The elastic constant C33, formation energy and elastic constant C44 of 7 crystals that contain cobalt have been calculated with MACE-MPA-0, using MACE. The results are collected in the following table.

```
crystal	structure	C33 (GPa)	formation energy (eV/atom)	C44 (GPa)
In4Co3Au	P3m1	128.6	0.26	11.2
MnCo3Ge3Pb	R3	148.2	0.05	35.8
Co2Ni9Pt	P4/mmm	311.2	-0.02	134.1
TaCo3Ru3W	P4mm	425.2	-0.09	163.2
Al5CoW2	P4/mmm	320.7	-0.10	89.6
CoPdSiGe	P4mm	268.0	-0.28	69.6
Co2NiRuSi8	R3m	261.0	-0.41	47.5
```

A tendency is seen for the elastic constant C44 to rise with the elastic constant C33: a higher elastic constant C33 mostly goes with a higher elastic constant C44. Against the trend, a higher elastic constant C33 is found for Al5CoW2 than for Co2Ni9Pt (320.7 GPa and 311.2 GPa), whereas the elastic constant C44 of Al5CoW2 is lower: 89.6 GPa, compared with 134.1 GPa. The lowest elastic constant C33 was calculated for In4Co3Au and the highest for TaCo3Ru3W, with values of 128.6 GPa and 425.2 GPa respectively.